**Defect formation energy and maximum atomic spin moment calculated for silicon vacancies**

The 10 silicon vacancies in the table below were treated with r2SCAN in GPAW, and their calculated defect formation energy and maximum atomic spin moment are listed.

```
crystal	crystal structure	defect	defect formation energy (eV)	max. spin moment of an atom (μB)
YTaSi2O8	I-4	Si vacancy (site 1 of 2), cell of 23 atoms	13.8	0.487
Si2GeSnO8	Pm	Si vacancy (site 2 of 2), cell of 47 atoms	14.2	0.475
Si2N2O	Cmc2_1	Si vacancy, cell of 29 atoms	12.9	0.448
SiGeO4	P-42_1m	Si vacancy, cell of 23 atoms	15.1	0.419
SnSiO4	Cmmm	Si vacancy, cell of 23 atoms	14.1	0.393
SiO2	P4_2/mnm	Si vacancy, cell of 23 atoms	14.9	0.387
Si5SnC6	Cm	Si vacancy (site 1 of 5), cell of 35 atoms	7.4	0.246
SiC	wurtzite	Si vacancy, cell of 35 atoms	7.3	0.234
Ti2Si3C5	P3m1	Si vacancy (site 1 of 3), cell of 29 atoms	7.3	0.213
Si4Ge	I-4m2	Si vacancy (site 2 of 5), cell of 49 atoms	4.0	0.135
```

The Si vacancy in SiGeO4 shows the highest defect formation energy (15.1 eV) and the Si vacancy in Si4Ge the lowest (4.0 eV). A higher defect formation energy is, on the whole, accompanied by a larger maximum atomic spin moment. The comparison of the Si vacancy in SiGeO4 with the Si vacancy in YTaSi2O8 runs counter to this trend. Although the Si vacancy in SiGeO4 has the higher defect formation energy of the two (15.1 eV against 13.8 eV), its maximum atomic spin moment is smaller (0.419 μB against 0.487 μB). Another departure from the tendency concerns the Si vacancy in SiO2 and the Si vacancy in Si2N2O, with defect formation energy values of 14.9 eV and 12.9 eV and maximum atomic spin moment values of 0.387 μB and 0.448 μB, respectively, so that the higher defect formation energy is here accompanied by the smaller maximum atomic spin moment. Separating the table into the 6 crystals that contain oxygen and the others gives mean defect formation energies of 14.2 eV and 6.5 eV respectively. In each case the defect carries no charge, and the energy is referenced to exchange of atoms with the pure elements.